Calculated gap between filled and empty levels and maximum atomic spin moment of point defects in crystals that contain oxygen

For 12 point defects in crystals that contain oxygen, we calculated the gap between filled and empty levels and maximum atomic spin moment with DD-RSH-CAM, using the unnamed code, and the results are collected in the table below. The crystal structures used here had been relaxed beforehand with a different method, HSE06.

```
crystal	crystal structure	defect	gap between filled and empty levels (eV)	max. spin moment of an atom (μB)
Nb2O5	C2/c	Fe-doped, cell of 28 atoms	1.8	3.88
SnO2	Pbcn	12.5% Mn	4.8	3.08
Ba2SnO4	I4/mmm	V-doped, cell of 35 atoms	5.9	0.89
In2Ge2O7	C2/m	Bi-doped, cell of 33 atoms	2.7	0.30
MgMoO4	C2/m	V-doped, cell of 24 atoms	4.9	0.64
PbTiO3	P4mm	Au-doped, cell of 40 atoms	2.4	0.79
In2Si2O7	C2/m	Ga-doped, cell of 44 atoms	3.8	0.54
In2O3	R-3c	6.25% Cu	4.0	1.37
MnNiHO3	Cmc2_1	Au-doped, cell of 24 atoms	4.0	3.58
KPH2O4	Fdd2	Ge-doped, cell of 32 atoms	6.3	0.46
BeO	P4_2/mnm	Sb-doped, cell of 64 atoms	3.8	0.16
TiO2	I4_1/amd	Bi-doped, cell of 30 atoms	1.5	0.17
```

No clear connection between the gap between filled and empty levels and the maximum atomic spin moment emerges from these values. The largest gap between filled and empty levels in the table belongs to Ge-doped KPH2O4 (6.3 eV), and the smallest belongs to Bi-doped TiO2 (1.5 eV).